**Crystals of space group R3m: band gaps**

For 16 crystals of space group R3m, the band gaps were calculated with PBE using ABINIT 10.8.3. The results are given below. All structures were relaxed with PBEsol before these calculations. The mean atomic mass in the table is taken from the chemical formula, not from the calculations.

<table>
<tr><th>crystal</th><th>mean atomic mass (u)</th><th>band gap (eV)</th></tr>
<tr><td>ScZnAlO4</td><td>29</td><td>3.3</td></tr>
<tr><td>Si4SnC5</td><td>29</td><td>1.1</td></tr>
<tr><td>MgZnO2</td><td>30</td><td>1.8</td></tr>
<tr><td>ScZnGaO4</td><td>35</td><td>2.5</td></tr>
<tr><td>SrCaNF</td><td>40</td><td>1.9</td></tr>
<tr><td>Ti2Mo2C3</td><td>46</td><td>0.0</td></tr>
<tr><td>ZnS</td><td>49</td><td>2.3</td></tr>
<tr><td>MgZnSeS</td><td>50</td><td>0.5</td></tr>
<tr><td>In2O3</td><td>56</td><td>0.6</td></tr>
<tr><td>Si4Ge5Sn</td><td>59</td><td>0.0</td></tr>
<tr><td>CdZnS2</td><td>60</td><td>1.4</td></tr>
<tr><td>AlInAsP</td><td>62</td><td>0.8</td></tr>
<tr><td>Hf2Nb2VC5</td><td>65</td><td>0.0</td></tr>
<tr><td>BePb3SeS3</td><td>101</td><td>0.5</td></tr>
<tr><td>AuSbSe2</td><td>119</td><td>0.0</td></tr>
<tr><td>AlInBi2</td><td>140</td><td>0.0</td></tr>
</table>

The 6 crystals that contain zinc have a mean band gap of 2.0 eV, the others one of 0.5 eV. The mean atomic mass is mostly lower where the band gap is larger, though not in every case. AlInAsP and Ti2Mo2C3 run against this tendency: AlInAsP has the larger band gap (0.8 eV against 0.0 eV), yet its mean atomic mass is higher (62 u against 46 u). ZnS and Si4SnC5 form a further exception: ZnS has the larger band gap (2.3 eV against 1.1 eV), yet its mean atomic mass is higher than that of Si4SnC5 (49 u against 29 u).